Here you will find 10 point defects in crystals that contain barium, each with its distance to the site's neighbours and change in volume per atom. None of these values are measured. They come from PET-OMAD-S calculations run in UPET.

| crystal | crystal structure | defect | mean distance to neighbours (Å) | change in volume (%) |
|---|---|---|---|---|
| BaTiO3 | Amm2 | 8.33% Cl, +0.5% biaxial strain in the (001) plane | 2.37 | 2.783 |
| BaSi2 | Pnma | Rh-doped, cell of 24 atoms | 2.49 | -0.679 |
| BaAl9Fe2 | P6/mmm | 16.7% Cu | 2.52 | 0.524 |
| Ba7Ga4As9 | Pmmn | Sr-doped, cell of 40 atoms | 3.22 | -0.797 |
| BaHf2SnO6 | Pmm2 | 8.33% F | 2.23 | 0.949 |
| BaZrO3 | cubic perovskite | Hf-doped, cell of 35 atoms | 2.08 | -0.310 |
| Ba3N | P6_3/mcm | Hf-doped, cell of 24 atoms | 1.96 | -4.431 |
| BaPtSi3 | I4mm | Cs-doped, cell of 25 atoms | 3.37 | 0.862 |
| BaRh2As2 | I4/mmm | 10% Pt | 2.50 | 0.250 |
| BaAl4 | I4/mmm | 2.08% Si | 2.62 | -0.233 |

BaTiO3 with 8.33% Cl has the largest change in volume per atom in the table, at 2.783 %. The smallest change in volume per atom belongs to Hf-doped Ba3N, at -4.431 %. Sorting by change in volume per atom does not put the crystals in any recognisable order of distance to the site's neighbours. Of the crystals in the table, 3 contain oxygen. Their change in volume per atom averages 1.141 %, while the other crystals average -0.643 %.